## Table of effective electron mass and effective hole mass for sheets that contain selenium

The following effective electron mass and effective hole mass of 11 sheets that contain selenium come from calculations I ran in GPAW with GLLB-SC. I took the structures from an earlier relaxation at the rev-vdW-DF2 level.

| crystal | form | electron mass (mₑ) | hole mass (mₑ) |
|---|---|---|---|
| WTeSe | single layer | 0.335 | 0.444 |
| PdPtSe2S2 | single layer | 0.997 | 0.849 |
| Sn2SeS | 2 layers | 0.183 | 0.325 |
| Ge2SeS | 2 layers | 0.256 | 0.354 |
| GeSnSeS | 2 layers | 0.500 | 0.520 |
| PbSe | single layer | 0.147 | 0.160 |
| Mo2SeS3 | 2 layers | 0.510 | 1.263 |
| MoTeSe | 2 layers | 0.621 | 0.730 |
| GeSnSe2 | 2 layers | 0.211 | 0.331 |
| Ge2Sn2Se3S | single layer | 0.229 | 0.238 |
| Ge4TeSeS2 | 2 layers | 0.215 | 0.535 |

I find the largest value of effective hole mass for Mo2SeS3, 1.263 mₑ, and the smallest for PbSe, 0.160 mₑ. Crystals with a larger effective electron mass mostly have a larger effective hole mass as well. WTeSe and Ge4TeSeS2 go against this: WTeSe has the larger effective electron mass of the two (0.335 mₑ against 0.215 mₑ), yet its effective hole mass is smaller (0.444 mₑ against 0.535 mₑ).